**Results for point defects in crystals that contain magnesium, outward shift of the neighbours, maximum shift of a host atom and defect formation energy**

This table covers 8 point defects in crystals that contain magnesium. For each, the outward shift of the neighbours, maximum shift of a host atom and defect formation energy were computed with MACE-MPA-0. MACE 0.3.16 was used.

```
crystal    crystal structure                                                                 defect  mean outward shift of neighbours (Å)  max. shift of a host atom (Å)  defect formation energy (eV)
Mg2Sc               P6_3/mmc                                           Mg vacancy, cell of 23 atoms                                 -0.01                          0.046                         1.141
MgF2                P4_2/mnm  Mg vacancy, −2.4% biaxial strain in the (001) plane, cell of 23 atoms                                  0.11                          0.117                        12.577
Mg2SiGeN4                 Pc                                    Mg-on-Ge antisite, cell of 32 atoms                                  0.15                          0.177                         2.448
MgZn4CdO6               P3m1                              O vacancy (site 3 of 6), cell of 35 atoms                                 -0.22                          0.339                         4.323
Mg5Zn2O7                C2/m                    O vacancy (next to 5 Mg and 1 Zn), cell of 55 atoms                                  0.00                          0.428                         6.526
MgAl4CdO8              F-43m                    O vacancy (next to 3 Al and 1 Cd), cell of 27 atoms                                 -0.12                          0.668                         5.137
Mg5Cd2O7                C2/m                              O vacancy (site 4 of 4), cell of 41 atoms                                 -0.09                          0.808                         4.599
MgZnSiO4                Imma                                    Si-on-Zn antisite, cell of 28 atoms                                  0.14                          2.015                         1.074
```

In this table, no clear relation is seen between defect formation energy and maximum shift of a host atom. The maximum shift of a host atom ranges from 0.046 Å for the Mg vacancy in Mg2Sc to 2.015 Å for the Si-on-Zn antisite in MgZnSiO4.

Only neutral defects are treated here. Their energies assume that atoms are exchanged with the pure elements.